Calculated estimated Vickers hardness and entropy at 298 K for crystals that contain aluminium

We use UPET to calculate, with PET-OMAD-S, the estimated Vickers hardness and entropy at 298 K of 7 crystals that contain aluminium. The table collects the results.

| crystal | structure | estimated Vickers hardness (GPa) | entropy at 298 K (J/(K·mol of atoms)) |
|---|---|---|---|
| AlB2N3 | Cmc2_1 | 30 | 6.51 |
| Al3AsP2 | Imm2 | 6 | 23.84 |
| Al2BSb3 | P3m1 | 5 | 30.18 |
| AlIn3P4 | P3m1 | 5 | 29.92 |
| Al2GaP3 | P3m1 | 7 | 23.53 |
| AlGaInSb3 | Imm2 | 4 | 39.42 |
| Al4As3N | P-43m | 7 | 24.31 |

The entropy at 298 K ranges from 6.51 J/(K·mol of atoms) for AlB2N3 to 39.42 J/(K·mol of atoms) for AlGaInSb3. The entropy at 298 K and the estimated Vickers hardness mostly move in opposite directions in this table. The tendency fails for Al4As3N against Al3AsP2: the entropy at 298 K of Al4As3N is higher (24.31 J/(K·mol of atoms) versus 23.84 J/(K·mol of atoms)), and still its estimated Vickers hardness is higher (7 GPa versus 6 GPa).